This data set lists the maximum gap near the Fermi level, maximum shift of a host atom and defect formation energy of 11 point defects in crystals that contain indium, all calculated with PBEsol in Quantum ESPRESSO.

| crystal | crystal structure | defect | max. gap near the Fermi level (eV) | max. shift of a host atom (Å) | defect formation energy (eV) |
|---|---|---|---|---|---|
| Al2GaInO6 | Cm | Al vacancy (6-fold site), cell of 29 atoms | 2.6 | 0.479 | 12.301 |
| Sc4InN5 | C2/m | Sc vacancy (site 2 of 2), cell of 29 atoms | 1.1 | 0.161 | 9.463 |
| InAlN2 | P3m1 | In vacancy, cell of 35 atoms | 1.1 | 0.183 | 6.462 |
| ScGa2InO6 | R3 | In-on-Sc antisite, cell of 40 atoms | 2.6 | 0.056 | 4.848 |
| ScGaIn2O6 | R3 | In-on-Sc antisite, cell of 40 atoms | 2.2 | 0.064 | 4.795 |
| GaInP2 | R3m | P vacancy (next to 3 Ga and 1 In), cell of 27 atoms | 0.6 | 0.873 | 3.071 |
| Ga3InP4 | P-43m | P-on-In antisite, cell of 32 atoms | 0.6 | 0.085 | 2.205 |
| GaIn3As2P2 | Amm2 | As vacancy (next to 4 In), cell of 31 atoms | 0.2 | 0.416 | 1.947 |
| Sc2GaInO6 | R3 | O interstitial, cell of 41 atoms | 3.0 | 0.700 | 1.523 |
| ScAlInN3 | P3m1 | Sc-on-Al antisite (site 2 of 2), cell of 36 atoms | 1.0 | 0.170 | -1.219 |
| In2CdSe4 | P-42m | F interstitial, cell of 29 atoms | 0.9 | 0.207 | -1.567 |

There is no clear connection between the maximum shift of a host atom and the defect formation energy among these crystals. The P vacancy in GaInP2 has the largest maximum shift of a host atom in this set, 0.873 Å, while the In-on-Sc antisite in ScGa2InO6 has the smallest, 0.056 Å. The defects are neutral, and their energies are for atoms exchanged with the pure elements.